## Results for the electron affinity, ionisation energy, minimum direct gap and surface energy of films that contain gallium

Calculations with PBE in Quantum ESPRESSO gave the electron affinity, ionisation energy, minimum direct gap and surface energy for 10 films that contain gallium, which are tabulated below.

| crystal | crystal structure | film | electron affinity (eV) | ionisation energy (eV) | minimum direct gap (eV) | surface energy (J/m²) |
|---|---|---|---|---|---|---|
| Ga2O3(10-11) | R-3c | 8.4 Å | 5.52 | 7.3 | 1.816 | 1.131 |
| Al2GaIn2Sb5(100) | Imm2 | 6.8 Å | 4.48 | 4.8 | 0.496 | 0.452 |
| Ga2InN3(010) | Cm | 10.0 Å | 4.45 | 5.3 | 0.898 | 1.405 |
| Ga2AsN(11-20) | P3m1 | 7.3 Å | 4.41 | 5.0 | 0.594 | 0.018 |
| AlGaAg2O4(11-20) | P-3m1 | 4.5 Å | 4.22 | 5.4 | 1.184 | 1.042 |
| Al2GaAs2P(010) | Cm | 8.0 Å | 4.14 | 5.4 | 1.428 | 0.707 |
| Ga3In2As5(11-20) | R3m | 4.2 Å | 3.68 | 5.2 | 1.708 | 0.368 |
| Ga2InP3(110) | Cmc2_1 | 3.9 Å | 3.52 | 5.6 | 2.316 | 0.474 |
| GaAlN2(100) | Pca2_1 | 5.5 Å | 3.46 | 5.6 | 2.370 | 1.697 |
| ScAlGaN3(010) | Imm2 | 4.4 Å | 2.57 | 4.4 | 1.919 | 0.869 |

Of the crystals listed, Ga2O3(10-11) had the largest electron affinity (5.52 eV) and ScAlGaN3(010) the smallest (2.57 eV). The data showed a general tendency for the minimum direct gap to be smaller where the electron affinity was larger. Against this tendency, the electron affinity of Ga2O3(10-11) (5.52 eV) exceeded that of Ga2AsN(11-20) (4.41 eV), while the minimum direct gap of Ga2O3(10-11), at 1.816 eV, was larger than that of Ga2AsN(11-20), at 0.594 eV.